**Calculated density and lattice parameter a of crystals of space group P-4m2**

The density and lattice parameter a of 10 crystals of space group P-4m2 were calculated with Stillinger-Weber in LAMMPS, and the results are collected in the following table. The mean atomic mass is not a result of the calculations but follows directly from the chemical formula. These calculations say nothing about whether all of the crystals can be made, and some exist only on paper.

| crystal | density (g/cm³) | mean atomic mass (u) | a (Å) |
|---|---|---|---|
| Zn3HgS4 | 5.180 | 66 | 3.910 |
| ZnHgS2 | 6.143 | 83 | 3.984 |
| ZnCdSeS | 5.048 | 72 | 4.071 |
| Zn2TeS | 4.976 | 73 | 4.081 |
| Zn3CdTe2S2 | 5.201 | 78 | 4.120 |
| Zn6Te4SeS | 5.399 | 84 | 4.172 |
| Zn6Te5Se | 5.601 | 92 | 4.252 |
| Cd2TeS | 5.480 | 96 | 4.317 |
| Hg2TeS | 8.005 | 140 | 4.324 |
| ZnCdTe2 | 5.788 | 108 | 4.446 |

A higher mean atomic mass is, for most entries, accompanied by a larger lattice parameter a. Compared with Zn2TeS, ZnHgS2 combines a higher mean atomic mass (83 u versus 73 u) with a smaller lattice parameter a (3.984 Å versus 4.081 Å), contrary to the tendency stated above.

Among the entries, 7 crystals contain tellurium. Their mean lattice parameter a is 4.245 Å, against 3.988 Å for the rest of the table. In the series Zn2TeS 4.081 Å, Cd2TeS 4.317 Å, Hg2TeS 4.324 Å, in which a single element is replaced by those below it in the same group, the lattice parameter a increases at every step.